**Crystals of three elements: formation energy, density, density of states near the Fermi level and mean nearest-neighbour distance**

Calculations with PBEsol, performed in GPAW, provide the formation energy, density, density of states near the Fermi level and mean nearest-neighbour distance of the 9 crystals of three elements tabulated below.

\begin{tabular}{lrrrr}
\hline
crystal & formation energy (eV/atom) & density (g/cm³) & DOS within 0.2 eV of the Fermi level (states/eV per atom) & mean nearest-neighbour distance (Å) \\
\hline
Ti3VN4 (Pm-3m) & -1.7032 & 5.687 & 0.55 & 2.09 \\
TiMo2N (P4/nmm) & -0.8673 & 8.405 & 0.61 & 2.19 \\
HfCoSi (half-Heusler) & -0.6107 & 9.341 & 1.45 & 2.48 \\
Cs4Ge3S3 (Fmm2) & -0.5900 & 3.970 & 0.27 & 2.81 \\
Ta2VC3 (Immm) & -0.5784 & 11.999 & 0.43 & 2.16 \\
Pd4GePb (P-6m2) & -0.2799 & 12.116 & 0.52 & 2.63 \\
ScNbSn4 (I422) & -0.2235 & 7.422 & 0.73 & 2.91 \\
Mn3Co3Sn2 (P4mm) & 0.1023 & 9.149 & 1.13 & 2.58 \\
CdHgSb (half-Heusler) & 0.1444 & 9.068 & 0.53 & 2.96 \\
\hline
\end{tabular}

The crystals CdHgSb and Ti3VN4 mark the two ends of the range in formation energy, with 0.1444 eV/atom and −1.7032 eV/atom, respectively. The mean nearest-neighbour distance and the formation energy show a broad tendency to go together. Crystals with a larger mean nearest-neighbour distance mostly also have a higher formation energy. The trend does not hold for all pairs. The mean nearest-neighbour distance of HfCoSi is larger than that of Ta2VC3 (2.48 Å against 2.16 Å), but its formation energy is lower (−0.6107 eV/atom against −0.5784 eV/atom).